### Computed maximum atomic spin moment and maximum gap near the Fermi level of point defects in crystals that contain strontium

What you see in the table are the maximum atomic spin moment and maximum gap near the Fermi level of 12 point defects in crystals that contain strontium, calculated with HSE06 using the unnamed code. The crystal structures were relaxed beforehand with r2SCAN, and these calculations start from those structures.

<table>
<tr><th>crystal</th><th>crystal structure</th><th>defect</th><th>max. spin moment of an atom (μB)</th><th>max. gap near the Fermi level (eV)</th></tr>
<tr><td>Sr2FeO3</td><td>Immm</td><td>Fe vacancy, cell of 29 atoms</td><td>3.49</td><td>1.978</td></tr>
<tr><td>Sr2NiTeO6</td><td>I4/m</td><td>K-doped, cell of 50 atoms</td><td>1.67</td><td>3.229</td></tr>
<tr><td>SrHfO3</td><td>Pnma</td><td>Hf vacancy, cell of 39 atoms</td><td>0.73</td><td>3.700</td></tr>
<tr><td>Sr2Ti3O8</td><td>C2/m</td><td>Ta-doped, cell of 26 atoms</td><td>0.69</td><td>3.309</td></tr>
<tr><td>Sr2ZnMoO6</td><td>I4/m</td><td>O vacancy (6-fold site), cell of 29 atoms</td><td>0.51</td><td>1.990</td></tr>
<tr><td>SrTiO3</td><td>I4/mcm</td><td>As-doped, cell of 40 atoms</td><td>0.42</td><td>0.979</td></tr>
<tr><td>SrGa2Te2Se2</td><td>Cccm</td><td>Sb-doped, cell of 28 atoms</td><td>0.33</td><td>1.040</td></tr>
<tr><td>SrO2</td><td>Cmcm</td><td>K-doped, cell of 36 atoms</td><td>0.30</td><td>3.809</td></tr>
<tr><td>SrSiO3</td><td>C2/c</td><td>In-doped, cell of 30 atoms</td><td>0.30</td><td>4.562</td></tr>
<tr><td>Sr2NbAlO6</td><td>Fm-3m</td><td>Zn-doped, cell of 40 atoms</td><td>0.15</td><td>3.770</td></tr>
<tr><td>SrMoO4</td><td>I4_1/a</td><td>K-doped, cell of 48 atoms</td><td>0.10</td><td>4.971</td></tr>
<tr><td>SrCl2</td><td>fluorite</td><td>Cl vacancy, cell of 23 atoms</td><td>0.02</td><td>4.705</td></tr>
</table>

The maximum atomic spin moment spans from 0.02 μB for the Cl vacancy in SrCl2 up to 3.49 μB for the Fe vacancy in Sr2FeO3. In general, a larger maximum gap near the Fermi level comes with a smaller maximum atomic spin moment in this table, with some exceptions. Not every pair fits. For K-doped Sr2NiTeO6 the maximum gap near the Fermi level is 3.229 eV and for As-doped SrTiO3 it is 0.979 eV, so K-doped Sr2NiTeO6 is ahead there. Its maximum atomic spin moment, however, is larger: 1.67 μB for K-doped Sr2NiTeO6, 0.42 μB for As-doped SrTiO3. The Fe vacancy in Sr2FeO3 (1.978 eV) and the O vacancy in Sr2ZnMoO6 (1.990 eV) are close in maximum gap near the Fermi level. In maximum atomic spin moment they are clearly apart, at 3.49 μB and 0.51 μB.